# Computed minimum direct gap and electron affinity of films that contain sulfur

Here you will find calculated values of the minimum direct gap and electron affinity for 7 films that contain sulfur. The calculations were done with TPSS in VASP. The geometries were not relaxed with the method used for the values here, but with r2SCAN.

| crystal | crystal structure | film | minimum direct gap (eV) | electron affinity (eV) |
|---|---|---|---|---|
| CsCSN(100) | Pnma | 4.1 Å | 4.49 | 1.392 |
| BeS(10-10) | wurtzite | 11.8 Å | 4.30 | 2.823 |
| CdPb2S3(100) | Immm | 4.0 Å | 2.24 | 2.807 |
| K2S(111) | antifluorite | 4.2 Å | 2.23 | 1.016 |
| Pb2SeS(100) | P4/nmm | 4.3 Å | 1.89 | 3.011 |
| Cd3SeS2(010) | Imm2 | 6.3 Å | 1.70 | 3.949 |
| Mg2SeS(100) | Pmmn | 5.6 Å | 0.74 | 3.940 |

Cd3SeS2(010) has the largest electron affinity in this set, 3.949 eV, while K2S(111) has the smallest, 1.016 eV. In most cases, a crystal whose minimum direct gap is larger has an electron affinity that is smaller, although there are exceptions. BeS(10-10) and K2S(111) go against this tendency. The minimum direct gap of BeS(10-10) (4.30 eV) is larger than that of K2S(111) (2.23 eV), yet its electron affinity (2.823 eV) is larger than the electron affinity of K2S(111) (1.016 eV). CdPb2S3(100) and K2S(111) have nearly the same minimum direct gap (2.24 eV and 2.23 eV), but clearly different values of the electron affinity: 2.807 eV and 1.016 eV.